This table holds calculated band gaps for 9 crystals that contain barium. The calculations used WC and were run in SIESTA. Structures were taken from an earlier relaxation with PBE. Mean atomic mass comes from the chemical formula, not from the calculations.

| crystal | structure | band gap (eV) | mean atomic mass (u) |
|---|---|---|---|
| Ba2Si3C | R32 | 0.000 | 61.82 |
| BaNaSnBiO6 | F-43m | 0.000 | 58.40 |
| Ba3NaRu2O9 | P6_3/mmc | 0.000 | 52.07 |
| BaGa4Cu3 | P4/mmm | 0.000 | 75.86 |
| Ba2ScTaS6 | R-3 | 0.651 | 69.29 |
| BaNaZrBiO6 | F-43m | 0.914 | 55.65 |
| BaSrTi2O6 | P4/mmm | 1.695 | 41.67 |
| BaH2 | P-62m | 3.004 | 46.45 |
| BaBr2 | P-62m | 4.032 | 99.05 |

No clear link between the band gap and the mean atomic mass is seen here.